Each row of the table is one of 12 crystals that contain indium, and the columns give the mean nearest-neighbour distance, density of states near the Fermi level and density. All values come from calculations with PBEsol, run in VASP 6.6.1.

| crystal | mean nearest-neighbour distance (Å) | DOS within 0.2 eV of the Fermi level (states/eV per atom) | density (g/cm³) |
|---|---|---|---|
| In3Bi (Fm-3m) | 3.294 | 0.548 | 8.3 |
| InTlSb2 (P4/mmm) | 3.135 | 0.480 | 8.4 |
| BaInPt (P-6m2) | 2.969 | 0.731 | 8.6 |
| Ga3In2Sb5 (R3m) | 2.682 | 0.036 | 5.6 |
| In2Ag2Si (Cm) | 2.797 | 0.366 | 8.1 |
| LaIn2SiGe (I4mm) | 2.742 | 0.577 | 6.7 |
| In2Pd (I4/mmm) | 2.853 | 0.235 | 9.6 |
| InCuAgSn (P3m1) | 2.610 | 0.379 | 8.1 |
| Y2InP3 (P-6m2) | 2.794 | 0.208 | 4.9 |
| Ta3InC (Pm-3m) | 2.331 | 1.355 | 13.9 |
| In5Te3S2 (I4/mmm) | 2.844 | 0.398 | 6.4 |
| GaInSbP (C2/m) | 2.769 | 0.384 | 6.6 |

In this table, the mean nearest-neighbour distance and the density show no clear relation to each other. The largest mean nearest-neighbour distance in the table belongs to In3Bi, at 3.294 Å. The smallest belongs to Ta3InC, at 2.331 Å.